Computed density of states near the Fermi level and density across crystals that contain iodine

For 9 crystals that contain iodine, the density of states near the Fermi level and density shown below come from calculations with LDA, run in CP2K.

| crystal | structure | DOS within 0.2 eV of the Fermi level (states/eV per atom) | density (g/cm³) |
|---|---|---|---|
| MgCuPI | R3m | 0.7 | 4.66 |
| Cr2PIBr2 | Pmm2 | 0.3 | 5.04 |
| Cd2Si2P3I3 | Cm | 0.2 | 5.28 |
| CuSbI2Cl2 | P3m1 | 0.7 | 5.34 |
| BiI | P6_3/mmc | 1.0 | 6.22 |
| Cr2BiIBr2 | Pmm2 | 0.5 | 6.43 |
| SnBi2P2I2 | R3m | 0.6 | 7.24 |
| Hg2AsI | R3m | 0.1 | 7.75 |
| NiI | rock salt | 0.7 | 8.14 |

NiI tops the list for density with 8.14 g/cm³, while MgCuPI comes last with 4.66 g/cm³. No clear pattern links density and density of states near the Fermi level among these crystals.

The 4 crystals that contain phosphorus have a mean density of 5.55 g/cm³, the others one of 6.78 g/cm³. Take Cd2Si2P3I3 and CuSbI2Cl2. Their densities almost coincide at 5.28 g/cm³ and 5.34 g/cm³, but their densities of states near the Fermi level, 0.2 states/eV per atom and 0.7 states/eV per atom, are clearly apart.

With LDA, calculated volumes tend to be slightly too small, which makes the densities slightly too high.